## Point defects in crystals that contain molybdenum compared by substitution energy and density of states near the Fermi level

We calculated the substitution energy and density of states near the Fermi level of 7 point defects in crystals that contain molybdenum with rev-vdW-DF2, running the calculations in VASP. The table gathers the results.

| crystal | crystal structure | defect | substitution energy (eV) | DOS within 0.4 eV of the Fermi level (states/eV per atom) |
|---|---|---|---|---|
| MoPI | P6_3mc | Te-doped, cell of 24 atoms | -0.27 | 0.28 |
| NbMoTe2Se2 | P-6m2 | Fe-doped, cell of 24 atoms | 1.79 | 0.44 |
| TaMoS4 | P-6m2 | Te-doped, cell of 24 atoms | 1.59 | 0.32 |
| TaMoSe3S | P3m1 | As-doped, cell of 24 atoms | 1.72 | 0.47 |
| NbMo3Se8 | P-6m2 | S-doped, cell of 36 atoms | -0.47 | 0.24 |
| TiMoSe2S2 | P3m1 | P-doped, cell of 24 atoms | 1.70 | 0.31 |
| ReW2MoSe8 | Pmm2 | As-doped, cell of 24 atoms | 1.10 | 0.35 |

As a rough rule, crystals with a higher density of states near the Fermi level also tend to have a higher substitution energy. Not every pair follows this rule. As-doped ReW2MoSe8 has a higher density of states near the Fermi level than P-doped TiMoSe2S2 (0.35 states/eV per atom against 0.31 states/eV per atom), yet its substitution energy is lower: 1.10 eV against 1.70 eV. Of all the crystals listed, As-doped TaMoSe3S has the highest density of states near the Fermi level and S-doped NbMo3Se8 the lowest density of states near the Fermi level, with 0.47 states/eV per atom and 0.24 states/eV per atom.

The defect energies are for neutral defects, with atoms exchanged with the pure elements.